Let us work through a set of 11 crystals of space group P-62m that contain hafnium. Their lattice parameter a, formation energy and density were calculated with VASP 6.6.1 at the PBEsol level and are listed below. The mean atomic mass is not a result of the calculations. It follows directly from the chemical formula.

| crystal | a (Å) | formation energy (eV/atom) | density (g/cm³) | mean atomic mass (u) |
|---|---|---|---|---|
| HfAlNi | 6.812 | −0.660 | 9.618 | 88.06 |
| Hf3Sn3O2 | 6.355 | −1.306 | 9.904 | 115.45 |
| Hf2NbMo3N6 | 5.057 | −1.082 | 10.783 | 68.48 |
| ZrHfAl2Au2 | 6.769 | −0.645 | 11.016 | 119.60 |
| HfMoP | 6.858 | −1.056 | 11.057 | 101.80 |
| Hf3Co3SiGe2 | 6.296 | −0.767 | 11.346 | 98.40 |
| ScHf5 | 5.490 | −0.012 | 11.977 | 156.23 |
| HfRhGe | 6.536 | −0.925 | 12.250 | 118.01 |
| Hf6Ga2Mo | 7.515 | −0.247 | 12.435 | 145.15 |
| Hf5Cd | 5.385 | 0.024 | 13.148 | 167.48 |
| HfReSi | 6.908 | −0.831 | 14.072 | 130.93 |

In most rows, the density is higher when the mean atomic mass is higher. This is a tendency rather than a strict rule. An exception appears with Hf3Sn3O2 and Hf3Co3SiGe2. Although Hf3Sn3O2 has the higher mean atomic mass (115.45 u against 98.40 u), its density of 9.904 g/cm³ is lower than the 11.346 g/cm³ of Hf3Co3SiGe2.

The reason Hf3Sn3O2 is less dense than Hf3Co3SiGe2, despite its heavier atoms, is the volume per atom, 19.4 Å³ for Hf3Sn3O2 against 14.4 Å³ for Hf3Co3SiGe2. Of all the crystals listed, HfReSi has the highest density, 14.072 g/cm³, while HfAlNi has the lowest, 9.618 g/cm³.

Some of the crystals in this list exist only on paper. Calculations of this kind do not settle whether all of them can be made.